Defect formation energy and maximum gap near the Fermi level for point defects in crystals that contain nitrogen

The defect formation energy and maximum gap near the Fermi level of 17 point defects in crystals that contain nitrogen were calculated with PBE in CP2K 2026.2 and are listed below.

```
crystal      crystal structure                                                                        defect  defect formation energy (eV)  max. gap near the Fermi level (eV)
Si5GeN8                    I-4                                    Si vacancy (site 2 of 2), cell of 27 atoms                          9.81                               2.606
Sc5In2N7                  C2/m                                    Sc vacancy (site 2 of 3), cell of 41 atoms                          8.87                               1.261
Ge3N4                    Fd-3m                                    Ge vacancy (4-fold site), cell of 27 atoms                          7.36                               0.862
AlN                   wurtzite                                             Li interstitial, cell of 37 atoms                          4.06                               4.021
Si3Ge3N8                  Imm2                                     N vacancy (site 3 of 4), cell of 27 atoms                          3.89                               0.733
AlGa2N3                   P3m1                                     N vacancy (site 5 of 6), cell of 35 atoms                          3.59                               2.300
Sc2Al3In3N8               Cmm2                             In-on-Sc antisite (site 1 of 2), cell of 32 atoms                          3.44                               1.460
Sc4Al3InN8                C2/m                           N vacancy (next to 4 Al and 2 Sc), cell of 47 atoms                          3.44                               0.627
Si2GeN4                 P2_1/m                             Ge-on-Si antisite (site 2 of 2), cell of 28 atoms                          2.60                               3.510
Sc4AlN5                   C2/m                             Al-on-Sc antisite (site 1 of 2), cell of 30 atoms                          1.96                               0.431
ZnSiN2                    P3m1                                           Zn-on-Si antisite, cell of 36 atoms                          1.47                               1.084
AlGaIn5N7                  R3m                                     N vacancy (site 4 of 7), cell of 41 atoms                          1.36                               0.316
GaIn5N6                   P3m1                                     N vacancy (site 2 of 6), cell of 35 atoms                          1.29                               0.294
YAl2N3                   P-3m1                                            Al-on-Y antisite, cell of 24 atoms                          0.56                               1.207
ScAlGa2N4                P-42m                                           Al-on-Ga antisite, cell of 32 atoms                         -1.78                               2.457
ScGaN2                      Cm  Sc-on-Ga antisite, +1% biaxial strain in the (11-20) plane, cell of 32 atoms                         -2.81                               2.360
Al3InN4                     Pm                                           Al-on-In antisite, cell of 32 atoms                         -3.57                               2.353
```

The maximum gap near the Fermi level is largest for the Li interstitial in AlN (4.021 eV) and smallest for the N vacancy in GaIn5N6 (0.294 eV). Sorting by defect formation energy gives no clear order in the maximum gap near the Fermi level.